The table below lists the mean nearest-neighbour distance, maximum zone-centre phonon frequency without LO shift and minimum direct gap of 11 crystals that contain arsenic, all calculated at the r2SCAN level with the unnamed code.

| crystal | mean nearest-neighbour distance (Å) | max. phonon at Γ, no LO shift (cm⁻¹) | minimum direct gap (eV) |
|---|---|---|---|
| RbZn4As3 (P4/mmm) | 2.654 | 232.23 | 0.3 |
| Al3InAs4 (P-43m) | 2.487 | 367.61 | 1.9 |
| Al4GaAs5 (I-4) | 2.457 | 358.18 | 2.3 |
| ZnAs (Pbca) | 2.447 | 260.07 | 1.0 |
| Al2CuAsSe2 (I-4m2) | 2.424 | 405.86 | 1.1 |
| Al4SbAsP2 (Cm) | 2.421 | 419.64 | 1.2 |
| AlGa2AsP2 (Imm2) | 2.376 | 432.06 | 2.2 |
| Cu3As (ReO3 type) | 2.265 | 337.42 | 0.9 |
| AlB2Sb2As (P3m1) | 2.241 | 607.64 | 1.5 |
| Ga6AsN5 (P31m) | 1.993 | 655.74 | 1.4 |
| LaAsO4 (I4_1/amd) | 1.819 | 854.39 | 4.9 |

The minimum direct gap ranges from 0.3 eV for RbZn4As3 to 4.9 eV for LaAsO4. A higher maximum zone-centre phonon frequency without LO shift tends to accompany a larger minimum direct gap in this table. Compare Ga6AsN5 with Al4GaAs5. With 655.74 cm⁻¹ against 358.18 cm⁻¹, Ga6AsN5 has a higher maximum zone-centre phonon frequency without LO shift, yet its minimum direct gap of 1.4 eV is smaller than the 2.3 eV of Al4GaAs5.